## Calculated minimum direct gap and formation energy for crystals that contain cadmium

The table below lists the minimum direct gap and formation energy of 7 crystals that contain cadmium, all calculated with MS1 in VASP 6.6.1.

```
crystal,minimum direct gap (eV),formation energy (eV/atom)
TiCdN2 (I-42d),2.848,-0.6721
BeCd3S4 (I-42m),2.177,-0.7471
CdSiP2 (I-42d),1.813,-0.2177
ZnCd3S4 (I-42m),1.718,-0.6742
Li2CdSiTe4 (I-42m),1.717,-0.5587
CdSiAs2 (I-42d),1.086,-0.1226
CdCu2SiTe4 (I-42m),0.697,-0.1641
```

In this set, BeCd3S4 has the lowest formation energy, at −0.7471 eV/atom, and CdSiAs2 the highest formation energy, at −0.1226 eV/atom. A larger minimum direct gap tends to go with a lower formation energy, although not in every case.

Comparing TiCdN2 and BeCd3S4 shows an exception. The minimum direct gap is larger for TiCdN2 (2.848 eV) than for BeCd3S4 (2.177 eV). The formation energy, however, is higher for TiCdN2 (−0.6721 eV/atom) than for BeCd3S4 (−0.7471 eV/atom). The mean formation energy is −0.2658 eV/atom for the 4 crystals that contain silicon and −0.6978 eV/atom for all the others.